**Calculated mean nearest-neighbour distance and density for crystals that contain zinc**

Below, the mean nearest-neighbour distance and density are listed for 10 crystals that contain zinc. These values were obtained from calculations with PBEsol in SIESTA. The column with the mean atomic mass is given by the formula alone and is not a calculated result.

| crystal | structure | mean nearest-neighbour distance (Å) | density (g/cm³) | mean atomic mass (u) |
|---|---|---|---|---|
| ZnHg3Te3Se | P4/mmm | 2.9316 | 9.3 | 141 |
| ZnPbS2 | P4/mmm | 2.7726 | 6.5 | 84 |
| ZnCd6Hg3Te8Se2 | C2 | 2.7093 | 6.6 | 126 |
| TaZn2 | cubic Laves | 2.6120 | 12.1 | 104 |
| Zn2CdCo6Si3 | Cmmm | 2.3782 | 8.3 | 57 |
| ZnSnN2 | P-6m2 | 2.1145 | 6.7 | 53 |
| Zn2CdO3 | R3 | 1.9900 | 6.3 | 49 |
| ZnGeN2 | R3m | 1.8847 | 5.9 | 42 |
| ZnWO4 | P2/c | 1.8810 | 7.9 | 52 |
| Zn2SiSnO6 | R3 | 1.8748 | 6.2 | 37 |

A tendency can be seen for the mean nearest-neighbour distance to be larger where the mean atomic mass is higher. An exception is seen with ZnCd6Hg3Te8Se2 and ZnPbS2: ZnCd6Hg3Te8Se2 has the higher mean atomic mass (126 u against 84 u), yet its mean nearest-neighbour distance (2.7093 Å) is smaller than that of ZnPbS2 (2.7726 Å). The mean nearest-neighbour distance ranges from 1.8748 Å for Zn2SiSnO6 to 2.9316 Å for ZnHg3Te3Se.